We report the density, net spin moment per atom and degree of spin polarisation near the Fermi level of 7 crystals of space group R-3m. All values were computed with PBE in VASP.

```
crystal    density (g/cm³)  net moment per atom (μB)  degree of spin polarisation (%)
Fe5Pd3Pt2             11.5                      1.71                             77.9
Co3Pd3Sn2             10.1                      0.55                             58.5
Co2Ni4Pd               9.3                      0.90                             74.8
Co2NiCu                8.9                      0.97                             68.9
NiAg2O2                8.2                      0.13                             62.6
Ti4CrN5                5.5                      0.21                              4.1
LiEuO2                 4.9                      1.50                            100.0
```

A higher degree of spin polarisation near the Fermi level usually goes with a larger net spin moment per atom in this set. The trend does not hold for Co2Ni4Pd and Co2NiCu. Co2Ni4Pd has a degree of spin polarisation near the Fermi level of 74.8 %, which is higher than the 68.9 % of Co2NiCu. Its net spin moment per atom of 0.90 μB is still smaller than the 0.97 μB of Co2NiCu. At 100.0 %, LiEuO2 shows the highest degree of spin polarisation near the Fermi level of the set. Ti4CrN5 shows the lowest, with 4.1 %.